### Table: density of states near the Fermi level and mean nearest-neighbour distance for crystals of three elements

Runs with r2SCAN in GPAW give the density of states near the Fermi level and mean nearest-neighbour distance of 12 crystals of three elements shown below.

| crystal | DOS within 0.2 eV of the Fermi level (states/eV per atom) | mean nearest-neighbour distance (Å) |
|---|---|---|
| ZnAuAs (half-Heusler) | 0.221 | 2.6685 |
| VWO4 (I-4m2) | 0.351 | 1.9368 |
| Cd2Cu2N (P4/mmm) | 0.358 | 2.2277 |
| YTiO3 (cubic perovskite) | 0.383 | 2.0927 |
| LuSc3N (Pm-3m) | 1.620 | 2.5012 |
| GaInBi2 (P4/mmm) | 0.492 | 3.2558 |
| ZrMoSi2 (Pmm2) | 0.456 | 2.6271 |
| Y2AlSi2 (Immm) | 0.445 | 2.6867 |
| MgAlIr2 (Heusler) | 0.253 | 2.6273 |
| TiVGe2 (R-3m) | 0.762 | 2.5237 |
| MnFeSb (P-62m) | 0.694 | 2.6264 |
| ScAgSn (half-Heusler) | 0.118 | 2.8061 |

The mean nearest-neighbour distance and the density of states near the Fermi level show no clear relation here. Compare LuSc3N and TiVGe2. Their mean nearest-neighbour distances nearly match at 2.5012 Å and 2.5237 Å, while their densities of states near the Fermi level stand clearly apart at 1.620 states/eV per atom and 0.762 states/eV per atom.